For 10 films that contain selenium, the minimum direct gap, ionisation energy and electron affinity given below were calculated with PBE+D3(BJ) using VASP. Structures had previously been relaxed with PBE.

| crystal | crystal structure | film | minimum direct gap (eV) | ionisation energy (eV) | electron affinity (eV) |
|---|---|---|---|---|---|
| AlAgSeS(010) | Cc | 12.5 Å | 1.80 | 5.8 | 4.1 |
| Cd2SeS(11-20) | P3m1 | 6.4 Å | 1.83 | 5.9 | 4.1 |
| KAg3Se2(110) | C2/m | 12.7 Å | 1.60 | 4.8 | 3.3 |
| ZnHgTeSe(11-20) | R3m | 8.8 Å | 1.05 | 5.3 | 4.2 |
| BiSeI(010) | Pnma | 6.3 Å | 1.45 | 5.5 | 4.1 |
| ZnHgSeS(11-20) | P3m1 | 4.1 Å | 2.04 | 6.0 | 3.9 |
| ZnSe2(110) | Pa-3 | 9.0 Å | 0.93 | 5.2 | 4.4 |
| ZnIn2Se4(101) | I-42m | 15.7 Å | 0.89 | 5.8 | 4.9 |
| Zn3TeSeS(010) | Cm | 4.1 Å | 2.53 | 5.8 | 3.2 |
| NaGaSe2(101) | I4/mcm | 7.4 Å | 1.93 | 5.4 | 3.5 |

Among these crystals the minimum direct gap is largest for Zn3TeSeS(010) (2.53 eV) and smallest for ZnIn2Se4(101) (0.89 eV). Minimum direct gap and electron affinity tend to move in opposite directions, a larger minimum direct gap mostly going with a smaller electron affinity. Although the minimum direct gap of Cd2SeS(11-20) is larger than that of KAg3Se2(110) (1.83 eV against 1.60 eV), its electron affinity is larger (4.1 eV against 3.3 eV). The minimum direct gap averages 2.05 eV among the 4 crystals that contain sulfur and 1.31 eV among the rest.